Crystals of space group Pm: bulk modulus and volume per atom

The table lists the bulk modulus and volume per atom of 10 crystals of space group Pm. All values were calculated with MACE-MPA-0 in MACE.

| crystal | bulk modulus (GPa) | volume per atom (Å³) |
|---|---|---|
| CaZn3O4 | 106 | 13.67 |
| K2Y2SO3 | 56 | 19.28 |
| Ti4Ni3IrSi4 | 167 | 13.63 |
| Nb3WC2N2 | 337 | 10.98 |
| Ga3InSb2P2 | 54 | 26.56 |
| BaZrAl4Si3Ge | 70 | 21.18 |
| CdSiH2O4 | 125 | 8.62 |
| NbW2CN2 | 294 | 11.16 |
| Ga5In3N8 | 127 | 13.15 |
| Ga3InSb3P | 49 | 29.02 |

There is a negative tendency. Where the bulk modulus is higher, the volume per atom is mostly smaller. Not every pair fits. For Ti4Ni3IrSi4 the bulk modulus is 167 GPa and the volume per atom is 13.63 Å³. For CdSiH2O4 they are 125 GPa and 8.62 Å³. The volume per atom of Ti4Ni3IrSi4 is larger, although its bulk modulus is higher.